Table of volume per atom and elastic constant C13 for crystals of space group P3m1

The table lists volume per atom and elastic constant C13 for 18 crystals of space group P3m1, calculated with PET-OMat-S in UPET 0.3.1.

| crystal | volume per atom (Å³) | C13 (GPa) |
|---|---|---|
| GaIn2As2N | 22.8 | 38.6 |
| Mg4Se3S | 25.9 | 33.8 |
| Zn2BeSeS2 | 19.4 | 37.8 |
| In2Ni2Cu | 16.4 | 57.5 |
| GaInAsP | 25.1 | 27.3 |
| Fe2Co7Pt | 11.7 | 82.9 |
| AlGa4InAs6 | 24.7 | 26.2 |
| Si3Sn | 23.9 | 32.6 |
| Hg8SeS7 | 27.5 | 30.7 |
| Mg3HgTe2S2 | 29.0 | 27.6 |
| AlNi2Cu | 11.6 | 84.2 |
| HfSnC2 | 16.2 | 92.2 |
| ZrMoN2 | 11.3 | 221.6 |
| HfMo2CN2 | 10.8 | 216.3 |
| Ga3BSbP3 | 20.2 | 46.5 |
| Ga5InAs6 | 24.8 | 27.5 |
| Mg8Te2Se3S3 | 27.1 | 29.7 |
| Hf2CrCN2 | 11.0 | 131.5 |

In general, where the elastic constant C13 is higher, the volume per atom is smaller. Hg8SeS7 and AlGa4InAs6 deviate from this tendency. Hg8SeS7 has the higher elastic constant C13 of the two (30.7 GPa against 26.2 GPa), yet its volume per atom is larger than that of AlGa4InAs6 (27.5 Å³ against 24.7 Å³).

The highest elastic constant C13 in the table belongs to ZrMoN2 (221.6 GPa), the lowest to AlGa4InAs6 (26.2 GPa). Splitting the table into the 4 crystals that contain nitrogen and the remainder gives mean elastic constants C13 of 152.0 GPa and 45.5 GPa, respectively.